## Electron affinity and ionisation energy of films with (11-20) faces that contain phosphorus

The following 12 films with (11-20) faces that contain phosphorus are listed with their electron affinity and ionisation energy, as calculated with LDA in the program VASP 6.6.1. All structures used here had previously been relaxed with r2SCAN.

```
crystal,crystal structure,film,electron affinity (eV),ionisation energy (eV)
B3AsP2(11-20),P3m1,9.8 Å,5.25,5.59
Al2In2P3N(11-20),P3m1,9.6 Å,4.71,5.45
B2PN(11-20),R3m,5.8 Å,4.46,5.57
Al2GaIn2P5(11-20),R3m,4.0 Å,3.94,5.90
Ga2PN(11-20),R3m,5.3 Å,4.82,5.41
Al3GaP2N2(11-20),P3m1,8.7 Å,4.37,5.28
AlGa3InP5(11-20),R3m,7.8 Å,4.37,5.61
Al2SbP(11-20),P3m1,18.4 Å,4.15,4.81
In2AsP(11-20),R3m,8.5 Å,4.30,5.25
In3AsPN(11-20),P3m1,7.9 Å,4.72,5.30
Al4SbAsP2(11-20),R3m,6.1 Å,5.22,5.33
Al4GaAsP4(11-20),R3m,5.8 Å,5.28,5.68
```

Of the crystals in the table, Al4GaAsP4(11-20) has the largest electron affinity at 5.28 eV, and Al2GaIn2P5(11-20) has the smallest, at 3.94 eV. The electron affinity does not follow the ionisation energy in any clear way for these crystals. Grouping the table shows a mean electron affinity of 4.95 eV among the 5 crystals that contain arsenic and of 4.40 eV among the remainder.